Listed here are 11 crystals that contain cobalt together with their Poisson's ratio, longitudinal speed of sound and shear modulus. The values were computed with PET-OMat-S in UPET.

| crystal | Poisson's ratio | longitudinal speed of sound (km/s) | shear modulus (GPa) |
|---|---|---|---|
| Al9CoNi5 (R3) | 0.245 | 7.109 | 81.5 |
| TiCo6Si3Ge3 (P3m1) | 0.247 | 6.789 | 112.5 |
| Ta2NbCo9 (P-3m1) | 0.272 | 5.738 | 116.7 |
| Co2IrSn3 (Cmmm) | 0.288 | 4.646 | 65.0 |
| Hf3ZnGa3Co2 (P-6) | 0.297 | 4.515 | 63.5 |
| Hf3Co3SiGe2 (P-6) | 0.299 | 5.008 | 78.4 |
| Mn2Fe2Co (C2/m) | 0.308 | 5.821 | 77.9 |
| Th3Co3Sn2Pb (Amm2) | 0.310 | 3.830 | 45.4 |
| Co3Ag (Pmmm) | 0.316 | 4.902 | 60.0 |
| Co2Ni2Ag (R-3m) | 0.323 | 5.201 | 65.5 |
| Ti3Co4Rh (R-3m) | 0.374 | 5.618 | 49.7 |

As a tendency, the crystals whose Poisson's ratio is higher show a lower shear modulus. Against the tendency, Ta2NbCo9 shows a higher Poisson's ratio than Al9CoNi5 (0.272 against 0.245) together with a higher shear modulus (116.7 GPa against 81.5 GPa). Likewise, Hf3Co3SiGe2 has the higher Poisson's ratio when compared with Co2IrSn3, with 0.299 against 0.288. Its shear modulus is nevertheless higher: 78.4 GPa for Hf3Co3SiGe2 and 65.0 GPa for Co2IrSn3. Of all entries, Ta2NbCo9 has the highest shear modulus (116.7 GPa) and Th3Co3Sn2Pb the lowest (45.4 GPa).

It should be recorded that calculations of this type do not settle whether the crystals can be made, and some have not been made.